## Results for crystals that contain nickel: band gap on the k-point mesh, formation energy and net spin moment per atom

The band gap on the k-point mesh, formation energy and net spin moment per atom in this table rest on calculations with PBE+U in VASP and cover 6 crystals that contain nickel. Gaps under 0.1 eV are given as zero.

| crystal | gap on the k-point mesh (eV) | formation energy (eV/atom) | net moment per atom (μB) |
|---|---|---|---|
| SrNiC2O6 (R-3m) | 3.42 | -2.12 | 0.0 |
| KTlNiF6 (Imma) | 2.32 | -2.42 | 0.0 |
| Rb2Nb4Ni2O13 (C2/m) | 2.15 | -2.62 | 0.2 |
| Eu5NiSn3 (P6_3/mcm) | 0.00 | -0.43 | 3.9 |
| GdAl9Ni3 (R32) | 0.00 | -0.52 | 0.0 |
| Eu2Ni5C3 (P4/mbm) | 0.00 | -0.11 | 1.4 |

The table shows a tendency for the formation energy to be lower when the band gap on the k-point mesh is larger. Compared with Rb2Nb4Ni2O13, SrNiC2O6 has a larger band gap on the k-point mesh (3.42 eV against 2.15 eV) and still a formation energy that is higher (-2.12 eV/atom against -2.62 eV/atom).